For 13 boron-doped crystals, maximum gap near the Fermi level, change in volume per atom and distance to the site's neighbours were calculated with LDA using VASP 6.6.1 and are tabulated below.

| crystal | crystal structure | defect | max. gap near the Fermi level (eV) | change in volume (%) | mean distance to neighbours (Å) |
|---|---|---|---|---|---|
| Si4SnC5 | P3m1 | B-doped, cell of 40 atoms | 1.09 | 0.99 | 1.95 |
| C | diamond | B-doped, cell of 32 atoms | 4.00 | 0.93 | 1.58 |
| Si3GeO8 | C2/m | B-doped, cell of 36 atoms | 3.98 | 0.78 | 1.91 |
| Si2GeSn3N8 | Pm | B-doped, cell of 28 atoms | 1.53 | 0.39 | 1.78 |
| Si3SnO8 | C2/m | B-doped, cell of 36 atoms | 3.45 | 0.13 | 1.84 |
| SiC | zinc blende | B-doped, cell of 54 atoms | 1.26 | -1.22 | 1.75 |
| ZnCdTe2 | P-4m2 | B-doped, cell of 32 atoms | 0.71 | -1.63 | 2.34 |
| Si3Ge3N8 | P-6 | B-doped, cell of 28 atoms | 3.43 | -2.43 | 1.60 |
| Si3N4 | P31c | B-doped, cell of 28 atoms | 4.54 | -2.78 | 1.59 |
| Zn4Si3GeN8 | P-4 | B-doped, cell of 32 atoms | 2.35 | -3.16 | 1.62 |
| SiO2 | P3_221 | B-doped, cell of 27 atoms | 5.60 | -3.54 | 1.46 |
| SiGeO4 | Pc | B-doped, cell of 24 atoms | 4.23 | -6.28 | 1.45 |
| SnSiO4 | Pc | B-doped, cell of 24 atoms | 1.41 | -8.73 | 1.47 |

The change in volume per atom ranges from -8.73 % for B-doped SnSiO4 to 0.99 % for B-doped Si4SnC5. In most cases a crystal with a larger change in volume per atom also has a larger distance to the site's neighbours.

Compared with B-doped ZnCdTe2, B-doped C has the larger change in volume per atom (0.93 % against -1.63 %), yet its distance to the site's neighbours of 1.58 Å is smaller than the 2.34 Å of B-doped ZnCdTe2. Mean change in volume per atom: 0.23 % for the 3 crystals that contain carbon, -2.73 % for the rest.